**Volumes per atom in a set of crystals that contain thallium**

For 11 crystals that contain thallium, the table gives the volumes per atom. These values come from calculations with PBEsol, carried out in VASP. The column for mean atomic mass is determined by the formula alone, not by the calculations.

```
crystal         structure  volume per atom (Å³)  mean atomic mass (u)
TlB3P4               Cmmm                 12.98                    45
CaTlH3   cubic perovskite                 14.80                    49
TlPd3              I4/mmm                 16.11                   131
Tl2BiN3             P-6m2                 19.36                   110
TlPbF3   cubic perovskite                 20.28                    94
TlAgS2              P-4m2                 24.91                    94
Tl2SbP3             P-6m2                 25.14                   104
LaTlS2                 Pm                 25.69                   102
TlSn               P4/mmm                 27.46                   162
SrTl3          Cu3Au type                 28.88                   175
LaTl            CsCl type                 30.01                   172
```

There is a tendency here: where the volume per atom is larger, the mean atomic mass is mostly higher as well. TlAgS2 does not fit this tendency: its volume per atom is larger than that of TlPd3 (24.91 Å³ against 16.11 Å³), yet its mean atomic mass is lower (94 u against 131 u). No crystal in the table exceeds LaTl in volume per atom, which reaches 30.01 Å³ there, and none falls below TlB3P4, at 12.98 Å³.